This table gives the work function and maximum atomic spin moment of 8 films with (100) faces, as obtained from r2SCAN calculations carried out in the unnamed plane-wave code. The crystal structures used here had been relaxed beforehand with PBE.

```
crystal         crystal structure                    film  work function (eV)  max. spin moment of an atom (μB)
Ni2CuPt(100)                    –  9 Å, Cu at the surface               4.765                               1.0
Ni2PdPt(100)                    –  9 Å, Pd at the surface               4.890                               1.1
VO2(100)                     C2/m                  17.2 Å               4.918                               1.1
FeCo5Ru(100)                    –  8 Å, Ru at the surface               4.452                               3.0
FeCo(100)                    Cmmm                   9.9 Å               3.764                               3.2
Mn2SiGe(100)                 P2_1                   4.6 Å               4.334                               3.2
GdPd2P2(100)               I4/mmm                   8.2 Å               4.082                               7.1
GdPdRuSi2(100)              I-4m2                   8.2 Å               4.062                               7.1
```

In most cases, a larger work function goes together with a smaller maximum atomic spin moment. The trend does not hold for GdPd2P2(100) and FeCo(100). Although GdPd2P2(100) has the larger work function of the two (4.082 eV against 3.764 eV), its maximum atomic spin moment is larger than that of FeCo(100) (7.1 μB against 3.2 μB). Averaged over the 3 crystals that contain palladium, the maximum atomic spin moment is 5.1 μB. For the others, the mean is 2.3 μB.